For 9 single layers, the maximum atomic spin moment and band gap were calculated with PBE+U in FLEUR MaX-R8.1. The results follow. Relaxation of the structures was done separately, with PBE, before the present calculations.

```
crystal	max. spin moment of an atom (μB)	band gap (eV)
CoCl2	2.709	3.23
ScFeCl6	4.116	2.22
MnBi2S4	4.623	1.19
MnBi2Te4	4.606	0.95
MnBi2Se4	4.623	0.86
MnPtS4	3.427	0.63
MnPtSeS3	3.473	0.43
MnPtSe2S2	3.524	0.17
MnPtSe3S	3.566	0.15
```

The largest band gap in the table belongs to CoCl2 (3.23 eV), the smallest to MnPtSe3S (0.15 eV). Knowing the maximum atomic spin moment of a crystal in this table says little about its band gap. Dividing the table by whether the crystals contain platinum gives 4 crystals with a mean band gap of 0.34 eV and a remainder with a mean of 1.69 eV.